A look at static permittivity, electronic permittivity and volume per atom in crystals of space group P-43m that contain oxygen

Here are 9 crystals of space group P-43m that contain oxygen, with their static permittivity, electronic permittivity and volume per atom as calculated with PBEsol using VASP 6.6.1.

| crystal | static relative permittivity | electronic relative permittivity | volume per atom (Å³) |
|---|---|---|---|
| NaLi7O4 | 8.8 | 2.974 | 8.87 |
| Be4SO3 | 9.1 | 3.935 | 8.56 |
| Be4Se3O | 9.7 | 6.176 | 13.93 |
| Zr3SiO8 | 19.7 | 5.099 | 10.49 |
| Hf3GeO8 | 20.2 | 4.957 | 10.46 |
| Hf3TiO8 | 30.5 | 5.540 | 10.51 |
| Zr3TiO8 | 31.1 | 5.862 | 10.77 |
| Hf3SnO8 | 33.6 | 5.140 | 10.86 |
| Zr3HfO8 | 38.4 | 5.555 | 10.94 |

Where the electronic permittivity is higher, the volume per atom is mostly larger too. Not every pair fits. With an electronic permittivity of 3.935, Be4SO3 is ahead of NaLi7O4 at 2.974, but its volume per atom of 8.56 Å³ is smaller than the 8.87 Å³ of NaLi7O4. Be4Se3O tops the list for volume per atom with 13.93 Å³, while Be4SO3 comes last with 8.56 Å³.